# Point defects in crystals that contain titanium: calculated density of states near the Fermi level, defect formation energy and outward shift of the neighbours

We have now completed r2SCAN calculations in the unnamed code for 10 point defects in crystals that contain titanium, and the table below gives the resulting density of states near the Fermi level, defect formation energy and outward shift of the neighbours for each of them.

| crystal | crystal structure | defect | DOS within 0.4 eV of the Fermi level (states/eV per atom) | defect formation energy (eV) | mean outward shift of neighbours (Å) |
|---|---|---|---|---|---|
| TiZn3AgP4 | P-43m | Ti vacancy, cell of 35 atoms | 0.498 | 5.078 | -0.105 |
| TiNbSi4 | Amm2 | Ti vacancy, cell of 29 atoms | 0.292 | 2.182 | -0.101 |
| Ti4Si3Ge | P2/m | Ti vacancy (site 1 of 2), cell of 31 atoms | 0.570 | 1.759 | -0.070 |
| Ti8Si7Ge | Pmmm | Ti vacancy (site 2 of 4), cell of 31 atoms | 0.576 | 1.573 | -0.046 |
| ZrTi3Si4 | Pm | Ti vacancy (site 3 of 3), cell of 31 atoms | 0.441 | 3.568 | -0.037 |
| TiCoSi | P-62m | Co vacancy, cell of 26 atoms | 0.623 | 2.369 | 0.010 |
| Ti7WC4 | R3m | C vacancy (next to 5 Ti and 1 W), cell of 23 atoms | 0.657 | 2.968 | 0.013 |
| Ti3TaSi3Ge | Pmm2 | Si-on-Ti antisite (site 3 of 3), cell of 32 atoms | 0.495 | 1.660 | 0.041 |
| Hf2Ti3CN4 | R-3m | N vacancy (next to 6 Ti), cell of 39 atoms | 0.356 | 3.010 | 0.086 |
| ZrTi2N3 | I4/mmm | Ti vacancy, cell of 29 atoms | 0.274 | 2.415 | 0.098 |

- Of all the entries, the Ti vacancy in TiZn3AgP4 shows the highest defect formation energy, namely 5.078 eV, and the Ti vacancy in Ti8Si7Ge the lowest, namely 1.573 eV.
- We see no clear relation between the density of states near the Fermi level and the defect formation energy in this table.
- Although the density of states near the Fermi level of the Ti vacancy in TiZn3AgP4 (0.498 states/eV per atom) is very close to that of the Si-on-Ti antisite in Ti3TaSi3Ge (0.495 states/eV per atom), the two differ clearly in defect formation energy, with 5.078 eV against 1.660 eV.

The defect energies are for neutral defects, taking the pure elements as the reservoir for the atoms that are added or removed.